This memo covers 6 crystals that contain selenium. For each, onset of strong absorption and reflectance at 589 nm were calculated with PBEsol (shifted to the HSE06 gap), using VASP.

```
crystal,structure,onset of absorption above 10 per μm (eV),reflectance at 589 nm (%)
ZrZnAg2Se4,I-42m,2.886,26.3
Zr2Zn2Cu3AgSe8,C2,2.616,30.2
ZrZnCuAgSe4,I-4,2.692,28.8
ZrZnCu2Se4,I-42m,2.630,30.3
Zr2Zn2CuAg3Se8,C2,2.737,28.5
Y2Se3,P-3m1,2.754,28.0
```

Sorting by reflectance at 589 nm roughly reverses the order by onset of strong absorption. A higher reflectance at 589 nm mostly means a lower onset of strong absorption. ZrZnCu2Se4 and Zr2Zn2Cu3AgSe8 do not fit. With 30.3 % against 30.2 %, ZrZnCu2Se4 has the higher reflectance at 589 nm. Its onset of strong absorption, 2.630 eV, is nonetheless higher than that of Zr2Zn2Cu3AgSe8, 2.616 eV. The reflectance at 589 nm of ZrZnCu2Se4 is the highest in the set (30.3 %). The reflectance at 589 nm of ZrZnAg2Se4 is the lowest (26.3 %).

The calculations say nothing about whether all these crystals can be made. Some exist only on paper.